**Results for the density, band gap, volume per atom and formation energy of crystals of space group P-3m1 that contain oxygen**

The table lists the density, band gap, volume per atom and formation energy of 12 crystals of space group P-3m1 that contain oxygen, calculated with r2SCAN+D3(BJ) in VASP. Whether every crystal considered here can be synthesised was not addressed by these calculations, and some of them are known only in theory.

```
crystal	density (g/cm³)	band gap (eV)	volume per atom (Å³)	formation energy (eV/atom)
Nd2TeO2	7.2	0.2	20.735	-3.16
TiP2O6F2	3.0	2.8	12.445	-2.85
Sc2CdSnO6	5.4	0.8	12.851	-2.58
ZrMo2O8	4.0	3.6	15.653	-2.57
Al2CdSnO6	5.5	0.0	11.523	-2.30
TiAs2O6F2	3.7	2.9	13.693	-2.06
MgH2O2	2.5	5.4	7.701	-1.93
Ga2CdSnO6	6.4	0.0	12.065	-1.76
MoO2	6.1	0.0	11.521	-1.71
In2CdSnO6	6.9	0.0	13.332	-1.59
Mg2In2Te2O3	5.9	0.0	18.167	-1.45
TiN2O6F2	2.9	1.7	10.744	-0.86
```

The band gap tended to fall as the density rose. One deviation concerned Nd2TeO2 and Al2CdSnO6. Although Nd2TeO2 had the higher density, with 7.2 g/cm³ against 5.5 g/cm³, its band gap (0.2 eV) was larger than that of Al2CdSnO6 (0.0 eV). ZrMo2O8 and TiN2O6F2 also departed from the trend. Although the density of ZrMo2O8 (4.0 g/cm³) was higher than that of TiN2O6F2 (2.9 g/cm³), the band gap of ZrMo2O8 was larger, at 3.6 eV compared with 1.7 eV.